# Minimum optical phonon frequency, bulk modulus and elastic constant C33 of crystals of three elements

The table lists minimum optical phonon frequency, bulk modulus and elastic constant C33 for 12 crystals of three elements, all calculated at the PBE+D3(BJ) level with the unnamed plane-wave code.

```
crystal           min. optical phonon at Γ (cm⁻¹)  bulk modulus (GPa)  C33 (GPa)
MnPbI4 (R-3m)                               16.73                  16      22.99
Ge2SeS3 (P3m1)                              30.54                  40      32.87
GaInTe2 (P6_3mc)                            17.84                  24      35.10
ZrSnS4 (P-3m1)                              30.27                  37      37.23
GaInS2 (P6_3mc)                             21.13                  31      38.60
TiSnS4 (P-3m1)                              32.39                  40      38.97
Zr2Se3S (P3m1)                              29.66                  37      47.97
AgSbI4 (P3m1)                               14.86                  30      51.57
TiNbS4 (P-6m2)                              26.38                  54      60.01
PtSnTe4 (P3m1)                              30.97                  49      64.19
ReSeS (P6_3mc)                              24.86                  56      65.60
YGaN2 (P-4m2)                              160.50                 133     166.30
```

The elastic constant C33 ranges from 22.99 GPa for MnPbI4 to 166.30 GPa for YGaN2. Sorting by elastic constant C33 puts the crystals roughly, but not strictly, in order of rising bulk modulus. AgSbI4 and Ge2SeS3 go against this: AgSbI4 has the higher elastic constant C33 (51.57 GPa against 32.87 GPa), yet its bulk modulus is lower, 30 GPa against 40 GPa. The 3 crystals that contain gallium have a mean elastic constant C33 of 80.00 GPa. The others average 46.82 GPa.